For 14 point defects in crystals that contain aluminium, the following table gives the maximum shift of a host atom and density of states near the Fermi level as calculated with PBEsol in VASP.

| crystal | crystal structure | defect | max. shift of a host atom (Å) | DOS within 0.4 eV of the Fermi level (states/eV per atom) |
|---|---|---|---|---|
| Al2Ga2SbN3 | Pm | Sb-on-Ga antisite (next to 1 N), cell of 32 atoms | 0.2 | 0.11 |
| Al3S4 | Fd-3m | Al vacancy (6-fold site), cell of 55 atoms | 0.1 | 0.16 |
| SrAl2Si2 | P-3m1 | Al-on-Si antisite, cell of 30 atoms | 0.1 | 0.22 |
| AlCu | P4/mmm | Al vacancy, cell of 31 atoms | 0.1 | 0.28 |
| AlGa7Au4 | Amm2 | Ga-on-Au antisite (next to 8 Ga), cell of 24 atoms | 0.0 | 0.31 |
| Al3Pd5 | Pbam | Al-on-Pd antisite (next to 6 Al and 7 Pd), cell of 32 atoms | 0.2 | 0.34 |
| Al8Cu3Pt | C222 | Cu vacancy (site 2 of 3), cell of 35 atoms | 0.1 | 0.38 |
| Al | fcc | O interstitial, cell of 28 atoms | 0.1 | 0.38 |
| Al6Ag | C2/m | Al vacancy (next to 1 Ag and 11 Al), cell of 27 atoms | 0.1 | 0.42 |
| Hf2Al3 | Fdd2 | Al interstitial, cell of 31 atoms | 0.9 | 0.43 |
| Al4CuRu | R-3m | Ru-on-Cu antisite, cell of 24 atoms | 0.0 | 0.45 |
| CaAl2 | cubic Laves | Al-on-Ca antisite, cell of 24 atoms | 0.1 | 0.51 |
| MnAlGe | P4/nmm | Al-on-Mn antisite, cell of 24 atoms | 0.2 | 0.52 |
| Nb12Al3In | Pmmm | Nb vacancy (site 4 of 5), cell of 31 atoms | 0.1 | 1.13 |

The table shows no clear relation between the maximum shift of a host atom and the density of states near the Fermi level. The Nb vacancy in Nb12Al3In has the highest density of states near the Fermi level in the table, 1.13 states/eV per atom, and the Sb-on-Ga antisite in Al2Ga2SbN3 has the lowest, 0.11 states/eV per atom.